# Results for films with (111) faces: band gap, electron affinity and ionisation energy

GPAW was used to calculate band gap, electron affinity and ionisation energy at the PBE level for 16 films with (111) faces, and the table reports the values obtained.

\begin{tabular}{lrrrrr}
\hline
crystal & crystal structure & film & band gap (eV) & electron affinity (eV) & ionisation energy (eV) \\
\hline
Mg2Sn(111) & antifluorite & 15.7 Å & 0.17 & 3.2 & 3.3 \\
Cs2SnI6(111) & Fm-3m & 13.9 Å & 0.49 & 5.2 & 5.7 \\
Si4F(111) & – & 13 Å, H-capped, F at the surface & 0.84 & 5.8 & 6.6 \\
Si(111) & diamond & 15.8 Å, H-capped & 0.92 & 3.8 & 4.8 \\
Cs2PbCl6(111) & Fm-3m & 18.8 Å & 1.51 & 5.4 & 7.0 \\
SrH2(111) & – & 10 Å, H at the surface & 1.70 & 2.5 & 4.2 \\
K2Te(111) & antifluorite & 19.0 Å & 2.07 & 1.4 & 3.5 \\
Rb2TiCl6(111) & Fm-3m & 11.8 Å & 2.24 & 4.5 & 6.7 \\
Cs2TeCl6(111) & Fm-3m & 6.2 Å & 2.85 & 3.3 & 6.1 \\
Li2Te(111) & – & 11 Å, Li at the surface & 2.86 & 1.7 & 4.6 \\
C(111) & diamond & 6.2 Å, H-capped & 2.88 & 1.0 & 3.8 \\
Li2S(111) & antifluorite & 13.2 Å & 3.57 & 1.1 & 4.6 \\
CaCl2(111) & fluorite & 7.6 Å & 5.13 & 2.3 & 7.4 \\
Ca2ClF3(111) & – & 13 Å, Cl at the surface & 5.52 & 3.1 & 8.6 \\
SrF2(111) & fluorite & 13.5 Å & 6.30 & 1.4 & 7.7 \\
CaF2(111) & fluorite & 15.9 Å & 6.65 & 1.4 & 8.0 \\
\hline
\end{tabular}

The largest band gap in the table belongs to CaF2(111) (6.65 eV), the smallest to Mg2Sn(111) (0.17 eV). On the whole, band gap decreases as electron affinity increases. Entries with a larger electron affinity mostly show a smaller band gap. The tendency does not hold for Ca2ClF3(111) compared with K2Te(111). Although the electron affinity of Ca2ClF3(111) is larger (3.1 eV against 1.4 eV), its band gap, 5.52 eV, is larger than the 2.07 eV of K2Te(111). Averaged over the 3 crystals that contain calcium, the band gap is 5.77 eV. Averaged over the rest, it is 2.18 eV.